Record of surface energy and mean nearest-neighbour distance for films with (001) faces

For 9 films with (001) faces, the surface energy and mean nearest-neighbour distance were calculated with PET-OMAD-S using UPET 0.3.1. The results are tabulated below.

| crystal | crystal structure | film | surface energy (J/m²) | mean nearest-neighbour distance (Å) |
|---|---|---|---|---|
| TiCu2(001) | Cmcm | 8.7 Å | 1.7 | 2.52 |
| Ru2Si(001) | Pnma | 14.8 Å | 2.5 | 2.42 |
| CdSe(001) | rock salt | 11.5 Å | 0.3 | 2.74 |
| Pt(001) | fcc | 6.0 Å | 2.1 | 2.71 |
| RhSe2(001) | Pa-3 | 12.2 Å | 0.5 | 2.44 |
| SiGeO4(001) | P2/c | 4.7 Å | 0.8 | 1.64 |
| CoGe(001) | P2_13 | 11.6 Å | 1.5 | 2.34 |
| LaNbO4(001) | I4_1/a | 11.5 Å | 0.4 | 1.95 |
| VO2(001) | P4_2/mnm | 6.8 Å | 1.4 | 1.82 |

At the top of the range for surface energy stood Ru2Si(001) with 2.5 J/m², and at the bottom stood CdSe(001) with 0.3 J/m². In this table, knowing the mean nearest-neighbour distance of a crystal said little about its surface energy. CdSe(001) and Pt(001) had nearly the same mean nearest-neighbour distance (2.74 Å and 2.71 Å) but clearly different values of surface energy (0.3 J/m² and 2.1 J/m²).